I ran r2SCAN calculations in the unnamed code for 19 crystals of four elements, and the table gives their mean nearest-neighbour distance and formation energy. The mean atomic mass is fixed by the formula of each crystal, so it is not an output of the calculations.

```
crystal	mean atomic mass (u)	mean nearest-neighbour distance (Å)	formation energy (eV/atom)
TiVSi3Ge (C222)	42.6	2.51	-0.398
AlGaIn2O6 (R3)	42.2	1.97	-2.222
ZrTi2VN4 (C2/m)	36.7	2.09	-1.754
Zn3AlInO6 (R3m)	39.4	1.95	-2.051
ZnIn2SnO6 (P-6m2)	51.0	2.04	-1.612
YScGaN3 (C2/c)	40.9	2.18	-1.313
Zn3CdTe2Se2 (Fmm2)	90.2	2.55	-0.666
SrZr2PbO6 (I-42m)	57.3	2.20	-3.142
Be3HgTe2S2 (R3m)	68.4	2.32	-0.502
Al4SbPS3 (P-6m2)	39.6	2.44	-0.434
Ni3RuSiGe3 (Pm)	65.4	2.35	-0.330
NiCu2Pd3Sn2 (Pmmm)	92.8	2.70	-0.245
CrRe2MoO12 (I4/mmm)	44.5	1.83	-1.732
Cs2Pb2I5Br (I4/mmm)	139.5	3.36	-1.360
GaAuSiSe4 (I-4)	87.2	2.36	-0.443
Ba10Al10InPb (Pmm2)	89.3	3.19	-0.398
YSc7In4N12 (I4mm)	43.0	2.25	-1.369
Na3Y2ScO6 (C2/m)	32.3	2.25	-3.062
Al2In2Sb3As (Amm2)	90.5	2.64	-0.286
```

Crystals with a higher formation energy mostly have a larger mean nearest-neighbour distance as well. The tendency does not hold for Ni3RuSiGe3 and Cs2Pb2I5Br. With −0.330 eV/atom against −1.360 eV/atom, Ni3RuSiGe3 has the higher formation energy, but its mean nearest-neighbour distance, 2.35 Å, is smaller than that of Cs2Pb2I5Br, 3.36 Å.